**Calculated distance to the site's neighbours and change in volume per atom of phosphorus-doped crystals**

Here you find 13 phosphorus-doped crystals with their distance to the site's neighbours and change in volume per atom, all calculated with MACE-MPA-0+D3(BJ) using MACE 0.3.16.

| crystal | crystal structure | defect | mean distance to neighbours (Å) | change in volume (%) |
|---|---|---|---|---|
| GeO2 | I4_1/amd | P-doped, cell of 30 atoms | 2.220 | 6.2 |
| ZnS | zinc blende | P-doped, cell of 32 atoms | 2.263 | 0.0 |
| TiSn2Se6 | P-3m1 | P-doped, cell of 36 atoms | 2.564 | −2.3 |
| As2Se3 | C2/m | P-doped, cell of 30 atoms | 2.428 | −0.9 |
| GaInN2 | P3m1 | P-doped, cell of 36 atoms | 2.350 | 3.0 |
| WMoSe2S2 | P3m1 | P-doped, cell of 24 atoms | 2.414 | −1.8 |
| CuSbS2 | Pnma | P-doped, cell of 32 atoms | 2.331 | 0.0 |
| As2Te3 | C2/m | P-doped, cell of 30 atoms | 2.808 | −2.1 |
| Sr2In2O5 | Ima2 | P-doped, cell of 36 atoms | 2.452 | 2.8 |
| BiVO4 | I4_1/a | P-doped, cell of 24 atoms | 2.462 | 0.4 |
| GaN | wurtzite | P-doped, cell of 36 atoms | 2.199 | 3.7 |
| ZrHf3Se8 | P2/m | P-doped, cell of 24 atoms | 2.534 | −0.9 |
| HfSeS | P3m1 | P-doped, cell of 36 atoms | 2.507 | −0.5 |

The largest distance to the site's neighbours in the table belongs to P-doped As2Te3 (2.808 Å), the smallest to P-doped GaN (2.199 Å). In most cases, the crystals whose distance to the site's neighbours is larger are those whose change in volume per atom is smaller. Not every pair fits. The change in volume per atom of P-doped BiVO4 is larger than that of P-doped WMoSe2S2 (0.4 % against −1.8 %), although the distance to the site's neighbours of P-doped BiVO4 is larger (2.462 Å against 2.414 Å). I also find an exception in P-doped Sr2In2O5 and P-doped ZnS. With a larger distance to the site's neighbours than P-doped ZnS (2.452 Å versus 2.263 Å), P-doped Sr2In2O5 still has a larger change in volume per atom, 2.8 % versus 0.0 %. A similar distance to the site's neighbours does not guarantee a similar change in volume per atom. For P-doped As2Se3 I get 2.428 Å and −0.9 %, for P-doped Sr2In2O5 2.452 Å and 2.8 %.